**Elastic constant C44 and minimum optical phonon frequency across crystals that contain hafnium**

We look at 6 crystals that contain hafnium. Their elastic constant C44 and minimum optical phonon frequency were calculated with MACE-MPA-0. The code was MACE 0.3.16.

| crystal | structure | C44 (GPa) | min. optical phonon at Γ (cm⁻¹) |
|---|---|---|---|
| HfTaNb2C4 | P4/mmm | 173.72 | 127 |
| Sc2Hf3C4O | R3m | 129.38 | 68 |
| HfW3Mo2N6 | P-3m1 | 183.32 | 62 |
| HfAlN | P31m | 49.17 | 59 |
| KLaHfO4 | P4/nmm | 29.92 | 38 |
| Zr2HfSiO8 | R-3m | 180.46 | -298 |

There is no clear link between elastic constant C44 and minimum optical phonon frequency in these data. The minimum optical phonon frequency ranges from -298 cm⁻¹ for Zr2HfSiO8 to 127 cm⁻¹ for HfTaNb2C4. The table lists phonon frequencies. Negative numbers here mark imaginary frequencies. These show that the structure is unstable in this form.